### Basal-plane product of resistivity and mean free path and volume per atom of crystals that contain iridium, a worked exercise

Here 9 crystals that contain iridium are set out with their basal-plane product of resistivity and mean free path and volume per atom. None of these figures is measured: each was computed with PBEsol in the unnamed code.

```
crystal   structure  basal-plane product of resistivity and mean free path (×10⁻¹⁶ Ω m²)  volume per atom (Å³)
YIr2Si2      I4/mmm                                                               20.434                16.151
Ga2CuIr      P4/mmm                                                               19.054                13.449
TiAlCoIr       P4mm                                                               14.382                13.100
In2CuIr      P4/mmm                                                               11.961                16.540
IrB2       P6_3/mmc                                                               11.720                 9.393
NiIrGe       P4/nmm                                                               11.702                13.030
CdIrSi3        I4mm                                                               10.490                16.196
Ag2PtIr      P4/mmm                                                                4.920                15.506
IrRu2     CdI2 type                                                                3.752                13.591
```

- The largest basal-plane product of resistivity and mean free path in the table belongs to YIr2Si2, at 20.434 ×10⁻¹⁶ Ω m², and the smallest to IrRu2, at 3.752 ×10⁻¹⁶ Ω m².
- The volume per atom does not follow the basal-plane product of resistivity and mean free path in any obvious way here.
- Although IrB2 and NiIrGe share practically the same basal-plane product of resistivity and mean free path (11.720 ×10⁻¹⁶ Ω m², 11.702 ×10⁻¹⁶ Ω m²), their volumes per atom of 9.393 Å³ and 13.030 Å³ are clearly apart.